For 10 crystals that contain gallium, the table gives the minimum optical phonon frequency, volume per atom, maximum zone-centre phonon frequency without LO shift and density that MACE-MPA-0+D3(BJ) calculations in MACE yield.

```
crystal            min. optical phonon at Γ (cm⁻¹)  volume per atom (Å³)  max. phonon at Γ, no LO shift (cm⁻¹)  density (g/cm³)
VGaO4 (Cmmm)                                  -229                10.117                                 757.0              5.1
GdAl2GaO6 (R3)                                 117                10.144                                 728.4              6.2
ScAlGa2O6 (Cm)                                  54                10.326                                 736.6              4.9
LuGaO3 (R-3c)                                 -127                10.744                                 708.4              9.0
GaCuO2 (P6_3/mmc)                               48                11.174                                 685.8              6.1
YGaN2 (I4_1/amd)                              -236                12.320                                 576.6              6.3
AlGa2AsP2 (P3m1)                                66                21.028                                 425.5              4.0
Al4Ga2As3P3 (Pm)                                68                21.442                                 424.1              3.6
GaInSbP (P3m1)                                  51                27.224                                 331.7              5.1
GaIn3Sb4 (P-43m)                                39                33.138                                 197.8              5.6
```

The volume per atom and the maximum zone-centre phonon frequency without LO shift tend to move in opposite directions: a larger volume per atom usually comes with a lower maximum zone-centre phonon frequency without LO shift. ScAlGa2O6 runs against this tendency: its volume per atom is larger than that of GdAl2GaO6 (10.326 Å³ against 10.144 Å³), yet its maximum zone-centre phonon frequency without LO shift is higher (736.6 cm⁻¹ against 728.4 cm⁻¹). Splitting the table, we find a mean volume per atom of 10.501 Å³ for the 5 crystals that contain oxygen and of 23.030 Å³ for all others. The smallest volume per atom belongs to VGaO4 (10.117 Å³), the largest volume per atom to GaIn3Sb4 (33.138 Å³).

In this table, a negative phonon frequency stands for an imaginary frequency. An imaginary frequency means that the structure is not stable in this form.